## Calculated formation energy, density and volume per atom for crystals of two elements

For this table I ran MACE with MACE-MPA-0 on 8 crystals of two elements and took their formation energy, density and volume per atom from the output. The column with the mean atomic mass is taken from the formula, not from the calculations.

| crystal | formation energy (eV/atom) | density (g/cm³) | mean atomic mass (u) | volume per atom (Å³) |
|---|---|---|---|---|
| BeS (wurtzite) | -1.0641 | 2.32 | 20.5 | 14.7 |
| Sc2O3 (Ia-3) | -3.7119 | 3.76 | 27.6 | 12.2 |
| V3C2 (Pnma) | -0.4584 | 6.02 | 35.4 | 9.7 |
| Si5Sn (P3m1) | 0.0985 | 3.14 | 43.2 | 22.8 |
| TaCu3 (Cu3Au type) | 0.3529 | 11.06 | 92.9 | 14.0 |
| Si5Pb3 (Amm2) | 0.3366 | 5.73 | 95.3 | 27.6 |
| WAs (wurtzite) | 0.3999 | 12.41 | 129.4 | 17.3 |
| PdPt3 (Cu3Au type) | -0.0261 | 18.48 | 172.9 | 15.5 |

I get the highest density for PdPt3 (18.48 g/cm³) and the lowest density for BeS (2.32 g/cm³). There is a loose tendency for crystals with a higher mean atomic mass to have a higher density too. Compare Si5Sn with Sc2O3. The mean atomic mass of Si5Sn is 43.2 u, that of Sc2O3 27.6 u, but the density of Si5Sn, 3.14 g/cm³, is lower than that of Sc2O3, 3.76 g/cm³. The reason Si5Sn comes out less dense than Sc2O3, despite its heavier atoms, is the volume per atom. It is 22.8 Å³ for Si5Sn and 12.2 Å³ for Sc2O3.